**Debye temperature, Poisson's ratio and bulk modulus of crystals of four elements**

The table contains 13 crystals of four elements together with their Debye temperature, Poisson's ratio and bulk modulus, which were calculated with PET-OMat-S in UPET.

| crystal | structure | elastic Debye temperature (K) | Poisson's ratio | bulk modulus (GPa) |
|---|---|---|---|---|
| Si3GeSnC3 | P3m1 | 526 | 0.28 | 130 |
| Li2TiCoAs2 | P-4m2 | 326 | 0.29 | 58 |
| RbKCo2F6 | Fm-3m | 388 | 0.29 | 68 |
| Ti4Pd3PtGe4 | P-43m | 342 | 0.32 | 137 |
| Zn4TeSeS2 | P3m1 | 274 | 0.30 | 56 |
| HfTaNbC3 | P-3m1 | 574 | 0.23 | 275 |
| In2B2SbP3 | Fmm2 | 254 | 0.37 | 72 |
| Ti3NbSi4Ge4 | C2 | 538 | 0.21 | 133 |
| AlIn6Sb5As2 | R3m | 199 | 0.29 | 41 |
| MnCdAsCl | R3m | 152 | 0.39 | 32 |
| HfCo2NiSi4 | Pm | 386 | 0.35 | 158 |
| Zr2TiNbN4 | P4/mmm | 631 | 0.29 | 256 |
| Al6CoAg4Pt | P4/mmm | 221 | 0.41 | 103 |

I found that a higher Debye temperature usually went together with a higher bulk modulus. This did not hold for Li2TiCoAs2 and Al6CoAg4Pt. The Debye temperature of Li2TiCoAs2 was higher, 326 K against 221 K, yet its bulk modulus was lower, 58 GPa against 103 GPa.

A second departure from the tendency appeared for Si3GeSnC3 against Ti4Pd3PtGe4. The higher Debye temperature belonged to Si3GeSnC3 (526 K, compared with 342 K for Ti4Pd3PtGe4), but the bulk modulus we calculated for Si3GeSnC3 (130 GPa) is lower than that for Ti4Pd3PtGe4 (137 GPa). For the 3 crystals that contain niobium, the mean bulk modulus came to 221 GPa, compared with 86 GPa for all the others. The highest bulk modulus in the table was found for HfTaNbC3, at 275 GPa, while the lowest bulk modulus was that of MnCdAsCl, at 32 GPa.